The table lists the defect formation energy and maximum gap near the Fermi level of 7 gallium vacancies in crystals that contain sulfur, calculated with PBE+D3(BJ) in Quantum ESPRESSO.

```json
[
  {"crystal": "Ga3InS4", "crystal structure": "P3m1", "defect": "Ga vacancy (site 2 of 3), cell of 31 atoms", "defect formation energy (eV)": 3.36, "max. gap near the Fermi level (eV)": 0.676},
  {"crystal": "GaInSeS", "crystal structure": "P-6m2", "defect": "Ga vacancy, cell of 31 atoms", "defect formation energy (eV)": 2.89, "max. gap near the Fermi level (eV)": 0.479},
  {"crystal": "Ga2In2SeS3", "crystal structure": "P3m1", "defect": "Ga vacancy (site 1 of 2), +1.5% biaxial strain in the (0001) plane, cell of 31 atoms", "defect formation energy (eV)": 2.86, "max. gap near the Fermi level (eV)": 0.329},
  {"crystal": "Ga4SeS3", "crystal structure": "P3m1", "defect": "Ga vacancy (site 1 of 4), cell of 31 atoms", "defect formation energy (eV)": 2.67, "max. gap near the Fermi level (eV)": 0.764},
  {"crystal": "GaInS2", "crystal structure": "R3m", "defect": "Ga vacancy, cell of 27 atoms", "defect formation energy (eV)": 2.41, "max. gap near the Fermi level (eV)": 1.142},
  {"crystal": "Ga3InSe3S", "crystal structure": "P3m1", "defect": "Ga vacancy (next to 1 Ga and 3 Se), cell of 31 atoms", "defect formation energy (eV)": 2.33, "max. gap near the Fermi level (eV)": 0.716},
  {"crystal": "Ga8Se7S", "crystal structure": "P1", "defect": "Ga vacancy (site 7 of 8), cell of 31 atoms", "defect formation energy (eV)": 2.30, "max. gap near the Fermi level (eV)": 0.863}
]
```

- The defect formation energy tends to fall as the maximum gap near the Fermi level rises.
- The Ga vacancy in Ga3InS4 and the Ga vacancy in Ga2In2SeS3 go against this: the Ga vacancy in Ga3InS4 has the larger maximum gap near the Fermi level (0.676 eV against 0.329 eV), yet its defect formation energy is higher (3.36 eV against 2.86 eV).
- The defect formation energy ranges from 2.30 eV for the Ga vacancy in Ga8Se7S to 3.36 eV for the Ga vacancy in Ga3InS4.

All defects are taken as neutral, with energies referred to the pure elements for the atoms exchanged.